**Computed volume per atom and longitudinal speed of sound across crystals of three elements**

Each of the 12 crystals of three elements in the table was calculated with PET-OMat-S in UPET, and the columns give the resulting volume per atom and longitudinal speed of sound.

```
crystal,structure,volume per atom (Å³),longitudinal speed of sound (km/s)
TiMoN2,R-3m,9.8,7.79
TaNbN2,Cmc2_1,11.0,7.43
Ta3AlCo8,C2/m,12.3,5.53
TiCo2Mo,Cmmm,13.0,5.81
Al3Ni2Ag,P4/mmm,13.5,5.65
Nb5MnGe2,P-4m2,16.3,5.55
TiTaAl2,P4/mmm,16.5,5.57
TiTaMo,P3m1,16.9,4.74
Ta8NiPt3,P422,17.2,4.54
Li2FeTe2,P-4m2,25.9,3.10
ZnCdSe2,R3m,26.7,3.80
Pb2Se3S,R-3m,29.2,2.55
```

The volume per atom ranges from 9.8 Å³ for TiMoN2 to 29.2 Å³ for Pb2Se3S. Where the volume per atom is larger, the longitudinal speed of sound is usually lower. Against this tendency, Al3Ni2Ag combines a larger volume per atom than Ta3AlCo8 (13.5 Å³ against 12.3 Å³) with a longitudinal speed of sound that is higher (5.65 km/s against 5.53 km/s).